For 8 point defects in crystals that contain sulfur, the maximum gap near the Fermi level and maximum atomic spin moment were calculated with PBE, using VASP 6.6.1, and are collected in the table that follows.

| crystal | crystal structure | defect | max. gap near the Fermi level (eV) | max. spin moment of an atom (μB) |
|---|---|---|---|---|
| CdS | wurtzite | Mn-doped, cell of 36 atoms | 0.85 | 4.24 |
| MnGa2S4 | I-4 | 25% Zn | 0.63 | 3.96 |
| BeS | zinc blende | 3.7% As | 2.36 | 0.25 |
| ZnSnS2 | – | 11.1% In, sheet | 1.01 | 0.20 |
| Mg4Te3S | P3m1 | H interstitial, cell of 33 atoms | 0.61 | 0.20 |
| MnS | Cmc2_1 | Mn interstitial, cell of 33 atoms | 0.42 | 4.04 |
| Zn2HgS3 | P6_3mc | Hg-on-S antisite (next to 4 Zn), cell of 36 atoms | 0.82 | 0.01 |
| SiSeS | – | As-doped, sheet, cell of 36 atoms | 0.30 | 0.11 |

The largest maximum gap near the Fermi level in the table belongs to BeS with 3.7% As (2.36 eV), the smallest to As-doped SiSeS (0.30 eV). No clear tendency links the maximum atomic spin moment with the maximum gap near the Fermi level in this set of crystals.